## Crystals that contain nitrogen and their calculated band gaps

What you see in the table are the band gaps of 12 crystals that contain nitrogen, calculated with PBE+D3(BJ) using VASP 6.6.1. We took the structures as relaxed with r2SCAN and did not relax them again. The column with the mean atomic mass needs no calculation at all. You can read it off the formula.

| crystal | band gap (eV) | mean atomic mass (u) |
|---|---|---|
| InN (wurtzite) | 0.00 | 64.4 |
| AlIn5N6 (P-4m2) | 0.00 | 57.1 |
| AlIn3N4 (P6_3mc) | 0.60 | 53.4 |
| InAlN2 (Pmc2_1) | 1.37 | 42.5 |
| AlIn2BN4 (Cm) | 0.67 | 40.4 |
| SiGeSnN4 (P2_1/m) | 1.82 | 39.4 |
| Zn4SiGe3N8 (P1) | 2.06 | 38.7 |
| CuPN2 (I-42d) | 1.85 | 30.6 |
| ZnSiN2 (Pna2_1) | 3.40 | 30.4 |
| Al7InN8 (P3m1) | 3.20 | 26.0 |
| AlN (wurtzite) | 4.26 | 20.5 |
| H4BrN (P-43m) | 4.19 | 16.3 |

Roughly speaking, the crystals with the larger band gap are the ones with the lower mean atomic mass, though there are exceptions. Not every pair fits. For InAlN2 the band gap is 1.37 eV and for AlIn2BN4 it is 0.67 eV, so InAlN2 is ahead there. Its mean atomic mass, however, is higher: 42.5 u for InAlN2, 40.4 u for AlIn2BN4.